Shear modulus and bulk modulus of crystals of space group P2_1/m

This table covers 12 crystals of space group P2_1/m. For each crystal it gives the shear modulus and bulk modulus. The values come from calculations with MACE-MPA-0 in MACE. Not every crystal here has been made. These calculations cannot tell which ones can be. Some are known only from calculations.

| crystal | shear modulus (GPa) | bulk modulus (GPa) |
|---|---|---|
| ZnAl2Ni | 46.3 | 96 |
| WMoO6 | 81.3 | 135 |
| ZrTa3C4 | 217.1 | 355 |
| ZrHfNbN3 | 112.6 | 266 |
| Cu2PdSn | 30.6 | 114 |
| CrNi6Mo | 96.8 | 214 |
| Ti2NiPtSi2 | 90.7 | 179 |
| PtIrSi2 | 91.2 | 208 |
| ZrHfPtP | 64.1 | 155 |
| MnMoS3 | 22.7 | 29 |
| Si2SnN4 | 61.0 | 169 |
| PdPtSi2 | 65.7 | 164 |

The shear modulus and the bulk modulus tend to rise together. There may be exceptions. Not every pair follows the trend. For WMoO6, the shear modulus is 81.3 GPa and the bulk modulus is 135 GPa. For Si2SnN4, they are 61.0 GPa and 169 GPa. So WMoO6 has the higher shear modulus but the lower bulk modulus. Group the crystals by whether they contain zirconium. There are 3 that do, with a mean bulk modulus of 259 GPa. The others have a mean bulk modulus of 145 GPa.